The following table collects calculated band gap, density and volume per atom for 14 crystals that contain tellurium. We obtain them with r2SCAN in the unnamed code. The formula alone fixes the mean atomic mass, so this column does not depend on the calculations.

\begin{tabular}{lrrrr}
\hline
crystal & band gap (eV) & density (g/cm³) & volume per atom (Å³) & mean atomic mass (u) \\
\hline
HgPbTe2 (R3m) & 0.57 & 6.654 & 41.361 & 165.7 \\
ZnCd5Te6 (P3m1) & 1.14 & 5.649 & 34.122 & 116.1 \\
SnTe2 (Fd-3m) & 0.00 & 6.145 & 33.681 & 124.6 \\
Zn3PbTe4 (P-43m) & 0.21 & 5.741 & 33.036 & 114.2 \\
SrZrAg2Te4 (Cmm2) & 1.17 & 5.861 & 32.051 & 113.1 \\
ZrGeTe4 (Cmc2\_1) & 0.59 & 5.934 & 31.444 & 112.4 \\
Cd6Te3SeS2 (P31m) & 0.55 & 5.409 & 30.707 & 100.0 \\
Hg6TeSe5 (P3m1) & 0.00 & 7.816 & 30.558 & 143.8 \\
Sn4Te3S5 (R3m) & 0.00 & 5.056 & 27.859 & 84.8 \\
Li2Al2TeSe3 (C2) & 3.14 & 3.616 & 24.820 & 54.0 \\
Cd2Cu4Si2TeSe7 (Cm) & 0.00 & 5.372 & 23.482 & 76.0 \\
Zn2BeTeSe2 (P3m1) & 1.88 & 5.191 & 22.677 & 70.9 \\
RuTeSe (Pmn2\_1) & 0.71 & 8.199 & 20.768 & 102.5 \\
K2TiTeO6 (Amm2) & 0.00 & 4.706 & 12.338 & 35.0 \\
\hline
\end{tabular}

Across the table, the band gap and the mean atomic mass vary without any evident connection.

Some of these crystals exist only on paper, and calculations like these cannot show whether all of them can be made.